Computed ionisation energy and band gap for a set of films with (100) faces

Listed here are 10 films with (100) faces together with their ionisation energy and band gap, as calculated in GPAW at the PW91 level. Before these calculations, the structures had been relaxed using PBEsol.

\begin{tabular}{lrrrr}
\hline
crystal & crystal structure & film & ionisation energy (eV) & band gap (eV) \\
\hline
ZrTiO4(100) & Pmn2\_1 & 7.8 Å & 7.402 & 3.87 \\
GaPO4(100) & I-4 & 7.4 Å & 8.624 & 3.25 \\
TaNO(100) & C2/m & 12.4 Å & 6.930 & 2.24 \\
LiGaO2(100) & Pna2\_1 & 13.5 Å & 5.736 & 2.06 \\
Zn6Te5Se(100) & C2 & 12.7 Å & 5.217 & 1.68 \\
Ti4SO7(100) & – & 12 Å, S at the surface & 6.932 & 1.38 \\
Al2Ga2In2As3P3(100) & – & 8 Å, P at the surface & 5.257 & 1.09 \\
GaIn2As3(100) & Imm2 & 8.4 Å & 4.948 & 0.96 \\
Si2GeC(100) & Pmn2\_1 & 10.2 Å & 4.904 & 0.31 \\
Sc2AlIn2N5(100) & – & 9 Å, Al at the surface & 4.652 & 0.29 \\
\hline
\end{tabular}

- The band gap and the ionisation energy tend to go up and down together across the table.
- The tendency does not hold for Ti4SO7(100) and LiGaO2(100). Although Ti4SO7(100) has a higher ionisation energy (6.932 eV, against 5.736 eV for LiGaO2(100)), its band gap of 1.38 eV is smaller than the 2.06 eV of LiGaO2(100).
- The highest ionisation energy here belongs to GaPO4(100) (8.624 eV), and the lowest to Sc2AlIn2N5(100) (4.652 eV).
- Averaged over the 5 crystals that contain oxygen, the ionisation energy is 7.125 eV, compared with 4.996 eV for the others.